# Calculated band gaps of crystals of space group I2_12_12_1

Listed: band gaps of 8 crystals of space group I2_12_12_1, computed with PBE in VASP. Mean atomic masses are taken from the formulas, not from the calculations.

```
crystal,band gap (eV),mean atomic mass (u)
GaInSbAs,0.00,95.3
CdSnAsP,0.00,84.3
InAgAsCl,0.16,83.3
CoNi5CuPt,0.00,76.4
AlGaSbAs,0.54,73.3
MgGeAsP,1.05,50.7
GaCuPCl,0.89,49.9
AlGaPN,1.79,35.4
```

A tendency is seen: as the band gap rises, the mean atomic mass mostly falls. Compare InAgAsCl (band gap 0.16 eV, mean atomic mass 83.3 u) with CoNi5CuPt (band gap 0.00 eV, mean atomic mass 76.4 u). InAgAsCl has the larger band gap, yet the higher mean atomic mass.